## Crystals that contain silver: computed Fermi velocity, basal-plane phonon-limited resistivity at 300 K and density of states near the Fermi level

The table lists Fermi velocity, basal-plane phonon-limited resistivity at 300 K and density of states near the Fermi level for 12 crystals that contain silver, calculated at the r2SCAN level with the unnamed code.

```json
[
  {"crystal": "TiAlAg2", "structure": "P4mm", "mean Fermi velocity (×10⁵ m/s)": 4.3, "basal-plane phonon-limited resistivity at 300 K (μΩ cm)": 15.63, "DOS within 0.2 eV of the Fermi level (states/eV per atom)": 0.6},
  {"crystal": "CuAg3", "structure": "I4/mmm", "mean Fermi velocity (×10⁵ m/s)": 13.0, "basal-plane phonon-limited resistivity at 300 K (μΩ cm)": 2.29, "DOS within 0.2 eV of the Fermi level (states/eV per atom)": 0.3},
  {"crystal": "Ag3Pd", "structure": "I4/mmm", "mean Fermi velocity (×10⁵ m/s)": 11.1, "basal-plane phonon-limited resistivity at 300 K (μΩ cm)": 1.82, "DOS within 0.2 eV of the Fermi level (states/eV per atom)": 0.3},
  {"crystal": "TaAlCuAg", "structure": "P4mm", "mean Fermi velocity (×10⁵ m/s)": 6.7, "basal-plane phonon-limited resistivity at 300 K (μΩ cm)": 9.44, "DOS within 0.2 eV of the Fermi level (states/eV per atom)": 0.3},
  {"crystal": "TiAg", "structure": "P-3m1", "mean Fermi velocity (×10⁵ m/s)": 2.3, "basal-plane phonon-limited resistivity at 300 K (μΩ cm)": 116.31, "DOS within 0.2 eV of the Fermi level (states/eV per atom)": 0.8},
  {"crystal": "Ag3Au", "structure": "I4/mmm", "mean Fermi velocity (×10⁵ m/s)": 13.3, "basal-plane phonon-limited resistivity at 300 K (μΩ cm)": 2.59, "DOS within 0.2 eV of the Fermi level (states/eV per atom)": 0.3},
  {"crystal": "InAg2Au", "structure": "P3m1", "mean Fermi velocity (×10⁵ m/s)": 11.5, "basal-plane phonon-limited resistivity at 300 K (μΩ cm)": 8.81, "DOS within 0.2 eV of the Fermi level (states/eV per atom)": 0.2},
  {"crystal": "AgPt2", "structure": "I4/mmm", "mean Fermi velocity (×10⁵ m/s)": 3.5, "basal-plane phonon-limited resistivity at 300 K (μΩ cm)": 15.00, "DOS within 0.2 eV of the Fermi level (states/eV per atom)": 1.1},
  {"crystal": "InAg3", "structure": "I4/mmm", "mean Fermi velocity (×10⁵ m/s)": 13.4, "basal-plane phonon-limited resistivity at 300 K (μΩ cm)": 5.22, "DOS within 0.2 eV of the Fermi level (states/eV per atom)": 0.3},
  {"crystal": "AgRu3", "structure": "I4/mmm", "mean Fermi velocity (×10⁵ m/s)": 3.8, "basal-plane phonon-limited resistivity at 300 K (μΩ cm)": 23.43, "DOS within 0.2 eV of the Fermi level (states/eV per atom)": 1.3},
  {"crystal": "InAg", "structure": "WC type", "mean Fermi velocity (×10⁵ m/s)": 12.2, "basal-plane phonon-limited resistivity at 300 K (μΩ cm)": 13.24, "DOS within 0.2 eV of the Fermi level (states/eV per atom)": 0.3},
  {"crystal": "AgPt", "structure": "WC type", "mean Fermi velocity (×10⁵ m/s)": 9.2, "basal-plane phonon-limited resistivity at 300 K (μΩ cm)": 4.37, "DOS within 0.2 eV of the Fermi level (states/eV per atom)": 0.4}
]
```

The basal-plane phonon-limited resistivities at 300 K span 1.82 μΩ cm (Ag3Pd) to 116.31 μΩ cm (TiAg). Crystals with a higher basal-plane phonon-limited resistivity at 300 K mostly have a lower Fermi velocity, though not without exception. Compare InAg3 with Ag3Pd: the basal-plane phonon-limited resistivity at 300 K is 5.22 μΩ cm against 1.82 μΩ cm, while the Fermi velocity is 13.4 ×10⁵ m/s against 11.1 ×10⁵ m/s, so the Fermi velocity of InAg3 is higher despite its higher basal-plane phonon-limited resistivity at 300 K.